Computed band gap, elastic constant C12 and elastic constant C33 of selected crystals that contain magnesium

The table below gives the band gap, elastic constant C12 and elastic constant C33 of 10 crystals that contain magnesium. All values were calculated with PBEsol in the unnamed code.

\begin{tabular}{lrrrr}
\hline
crystal & structure & band gap (eV) & C12 (GPa) & C33 (GPa) \\
\hline
MgPd2Pt5 & I4/mmm & 0.000 & 198 & 319 \\
MgWN2 & P6\_3/mmc & 1.040 & 169 & 540 \\
MgTiCo6C2 & P4/mmm & 0.000 & 131 & 427 \\
MgZr2IN3 & P4/mmm & 0.000 & 124 & 141 \\
Mg2ZnCdO4 & P4/mmm & 0.180 & 115 & 251 \\
MgZn3O4 & P4/mmm & 1.255 & 99 & 264 \\
MgSc2N & P6\_3/mmc & 0.000 & 65 & 151 \\
Mg2Cd2TeSe3 & R3m & 0.783 & 36 & 74 \\
Y3Mg2Zn & P-3m1 & 0.000 & 32 & 104 \\
NaMgSb & P4/nmm & 1.024 & 6 & 53 \\
\hline
\end{tabular}

We see no clear connection between the elastic constant C12 and the band gap of these crystals.